# Table of calculated formation energy, mean nearest-neighbour distance and density for crystals that contain molybdenum

All values of formation energy, mean nearest-neighbour distance and density in the table refer to 13 crystals that contain molybdenum and were computed with VASP 6.6.1 at the PBE+D3(BJ) level.

```
crystal       structure  formation energy (eV/atom)  mean nearest-neighbour distance (Å)  density (g/cm³)
W3MoTe6Se2           Pm                       -0.22                                 2.65            9.162
TiWMo2Se8            Pm                       -0.62                                 2.54            7.176
TaMo2SnSe3S5       P3m1                       -0.66                                 2.50            6.242
Nb3MoS8           P-6m2                       -1.11                                 2.45            4.754
TaWMo2Te8            Pm                       -0.24                                 2.75            8.916
V2Mo2Te5Se3          Pm                       -0.38                                 2.61            7.413
ReWMo2S8          P-6m2                       -0.83                                 2.40            6.593
W2Mo2Se3S5           Cm                       -0.84                                 2.43            7.251
Mo2Sn2Se7S           Pm                       -0.35                                 2.60            6.278
TiW2MoS8           Pmm2                       -1.01                                 2.40            6.072
W3MoTeSe4S3          Pm                       -0.66                                 2.47            8.447
TiWMo2Se8         P-6m2                       -0.72                                 2.53            7.290
TiMo3Se2S6           Cm                       -0.95                                 2.42            5.359
```

A higher formation energy is mostly found in crystals whose mean nearest-neighbour distance is also larger. This trend does not hold for every pair, however. Of Nb3MoS8 and ReWMo2S8, Nb3MoS8 has the larger mean nearest-neighbour distance (2.45 Å against 2.40 Å), yet its formation energy (-1.11 eV/atom) is lower than that of ReWMo2S8 (-0.83 eV/atom).